Calculations with SevenNet-l3i5 in SevenNet supplied the formation energy, volume per atom and density shown below for 14 crystals that contain fluorine. Unlike the other columns, the mean atomic mass comes from the formula rather than from the calculations.

| crystal | structure | formation energy (eV/atom) | volume per atom (Å³) | density (g/cm³) | mean atomic mass (u) |
|---|---|---|---|---|---|
| Tl2Pb3O5F2 | I4/mmm | −1.08 | 17.47 | 9.09 | 96 |
| BaHfO2F2 | R3m | −3.45 | 14.93 | 7.15 | 64 |
| AgAuF4 | I4/mcm | −1.16 | 15.77 | 6.68 | 63 |
| ZrCdF6 | R-3m | −2.70 | 10.09 | 6.53 | 40 |
| InBiF4 | Cmmm | −2.16 | 21.74 | 5.09 | 67 |
| SnF2 | fluorite | −2.25 | 17.05 | 5.09 | 52 |
| YOF | R-3m | −3.87 | 13.56 | 5.06 | 41 |
| KBiF4 | Cmmm | −2.59 | 21.23 | 4.23 | 54 |
| SrF2 | fluorite | −3.99 | 16.78 | 4.14 | 42 |
| Mg3CdF8 | P2/m | −3.21 | 12.51 | 3.73 | 28 |
| RbKMg2F6 | Fm-3m | −3.31 | 13.71 | 3.48 | 29 |
| Cs2SiCl3F3 | Fmm2 | −2.38 | 27.37 | 3.08 | 51 |
| RbBe2BO3F2 | R32 | −2.87 | 13.18 | 2.80 | 22 |
| KNaF2 | R-3m | −2.74 | 16.24 | 2.56 | 25 |

A higher density generally goes with a higher mean atomic mass in this table, with some exceptions. Compared with KBiF4, ZrCdF6 has the higher density (6.53 g/cm³ against 4.23 g/cm³) and yet the lower mean atomic mass (40 u against 54 u).

Although the atoms of KBiF4 are heavier, it is the less dense of the two because they take up more room, with a volume per atom of 21.23 Å³ against 10.09 Å³ for ZrCdF6. Density is mean atomic mass divided by volume per atom, so this accounts for the difference. Another exception concerns AgAuF4 and InBiF4. Of the two, AgAuF4 has the higher density, 6.68 g/cm³ as opposed to 5.09 g/cm³, whereas its mean atomic mass is lower: 63 u for AgAuF4 and 67 u for InBiF4. That InBiF4 is less dense than AgAuF4 while having heavier atoms is explained entirely by the greater room its atoms occupy, 21.74 Å³ per atom compared with 15.77 Å³. Density is mean atomic mass over volume per atom. Of the crystals listed, Tl2Pb3O5F2 has the highest density, at 9.09 g/cm³, and KNaF2 the lowest, at 2.56 g/cm³.